Mean nearest-neighbour distance, density and basal-plane lattice thermal conductivity at 300 K in a set of crystals of space group P-3m1

Using PET-MAD-S 1.6 in UPET 0.3.1, the mean nearest-neighbour distance, density and basal-plane lattice thermal conductivity at 300 K were calculated for 9 crystals of space group P-3m1, and these values make up the table below. The mean atomic mass is included for comparison, and it is obtained from the chemical formula rather than from the calculations.

```
crystal,mean atomic mass (u),mean nearest-neighbour distance (Å),density (g/cm³),basal-plane lattice thermal conductivity at 300 K (W/(m K))
Al2GaN3,27.62,2.0367,5.33,16.4
AlGa2N3,34.74,2.0667,6.43,11.2
Li2SnN2,32.12,2.0948,5.37,14.5
Al2InN3,35.13,2.0957,6.03,11.1
MgCd2O3,49.52,2.2459,6.98,6.3
SrMg2N2,32.85,2.2800,3.78,11.1
CaBe2As2,41.59,2.4416,3.91,28.1
BaMg2Sb2,85.89,3.0256,4.39,5.8
BaMg2Bi2,120.78,3.0887,5.79,4.9
```

In most cases, the crystals with a higher mean atomic mass are the ones whose basal-plane lattice thermal conductivity at 300 K is lower, so the two properties tend to change in opposite directions. An example that breaks the trend is CaBe2As2, whose mean atomic mass of 41.59 u is higher than the 32.85 u of SrMg2N2, but whose basal-plane lattice thermal conductivity at 300 K of 28.1 W/(m K) is higher than the 11.1 W/(m K) of SrMg2N2. At 28.1 W/(m K), the basal-plane lattice thermal conductivity at 300 K of CaBe2As2 is the highest in the table, whereas BaMg2Bi2 has the lowest basal-plane lattice thermal conductivity at 300 K, with 4.9 W/(m K).